### Basal-plane Drude plasma energy, lattice parameter a and elastic constant C12 of crystals of space group I4/mmm that contain silicon

The table lists 16 crystals of space group I4/mmm that contain silicon with their basal-plane Drude plasma energy, lattice parameter a and elastic constant C12. We calculate all values with PBEsol in VASP 6.6.1.

| crystal | basal-plane Drude plasma energy (eV) | a (Å) | C12 (GPa) |
|---|---|---|---|
| LuCu2Si2 | 4.98 | 3.865 | 69.71 |
| LaNi2Si2 | 4.26 | 4.076 | 78.86 |
| LuNi2Si2 | 4.63 | 3.870 | 79.31 |
| LaCo2Si2 | 3.28 | 3.929 | 84.32 |
| YCo2Si2 | 3.43 | 3.833 | 103.24 |
| ZrCu2Si2 | 3.18 | 3.720 | 107.79 |
| YOs2Si2 | 4.52 | 4.129 | 110.32 |
| ZrNi2Si2 | 4.63 | 3.733 | 112.42 |
| MoSi2 | 2.22 | 3.192 | 120.84 |
| ScCo2Si2 | 3.40 | 3.729 | 125.10 |
| WSi2 | 2.63 | 3.204 | 125.73 |
| ZrCo2Si2 | 3.67 | 3.705 | 132.50 |
| NbSi2 | 5.63 | 3.254 | 146.22 |
| NbNi2Si2 | 3.21 | 3.572 | 166.49 |
| VSi2 | 5.05 | 3.113 | 176.14 |
| TaNi2Si2 | 3.67 | 3.568 | 187.83 |

NbSi2 has the highest basal-plane Drude plasma energy in the table, at 5.63 eV. MoSi2 has the lowest, at 2.22 eV. The basal-plane Drude plasma energy neither rises nor falls in any clear way with the lattice parameter a here. A similar lattice parameter a does not mean a similar basal-plane Drude plasma energy. LuCu2Si2 has 3.865 Å and YCo2Si2 has 3.833 Å, but the basal-plane Drude plasma energy is 4.98 eV for LuCu2Si2 and 3.43 eV for YCo2Si2.